## A table of crystals that contain oxygen with their band gap and effective electron mass

This table holds calculated band gap and effective electron mass for 6 crystals that contain oxygen. The method was vdW-DF-cx, run in VASP 6.6.1. The geometries come from an earlier relaxation with rVV10. Mean atomic mass comes from the chemical formula alone. No calculation was needed for it.

\begin{tabular}{lrrrr}
\hline
crystal & structure & band gap (eV) & electron mass (mₑ) & mean atomic mass (u) \\
\hline
GePbO2 & P4/nmm & 1.45 & 0.332 & 77.96 \\
GeSn3O4 & P4mm & 0.70 & 0.292 & 61.59 \\
ZnSn3O4 & P4mm & 1.28 & 0.575 & 60.69 \\
CdSn3O4 & P4mm & 0.62 & 1.030 & 66.57 \\
MgGeO2 & P4/nmm & 1.07 & 0.454 & 32.23 \\
MgSn3O4 & P4mm & 1.27 & 0.493 & 55.55 \\
\hline
\end{tabular}

Do not look for a pattern between band gap and effective electron mass here. The table shows none. The largest effective electron mass belongs to CdSn3O4, with 1.030 mₑ. The smallest effective electron mass belongs to GeSn3O4, with 0.292 mₑ.